For 7 crystals of space group Fd-3m, VASP calculations at the TASK level give the band gaps shown below. All crystal structures had first been relaxed with r2SCAN. Mean atomic masses are fixed by the formulas and need no calculation.

| crystal | mean atomic mass (u) | band gap (eV) |
|---|---|---|
| SiSe2 | 62.01 | 0.00 |
| ZrS2 | 51.78 | 1.27 |
| HfS2 | 80.87 | 1.52 |
| SnS2 | 60.94 | 2.05 |
| TiO2 | 26.62 | 4.24 |
| GeO2 | 34.88 | 4.96 |
| SiO2 | 20.03 | 8.42 |

- By and large, the crystals with the higher mean atomic mass are those with the smaller band gap.
- HfS2 and SiSe2 break the pattern. The mean atomic mass of HfS2 is higher (80.87 u against 62.01 u), but its band gap is larger (1.52 eV against 0.00 eV).
- For the 3 crystals that contain oxygen, the mean band gap comes to 5.87 eV. The remaining crystals give 1.21 eV.
- Of all entries, SiO2 has the largest band gap (8.42 eV) and SiSe2 the smallest (0.00 eV).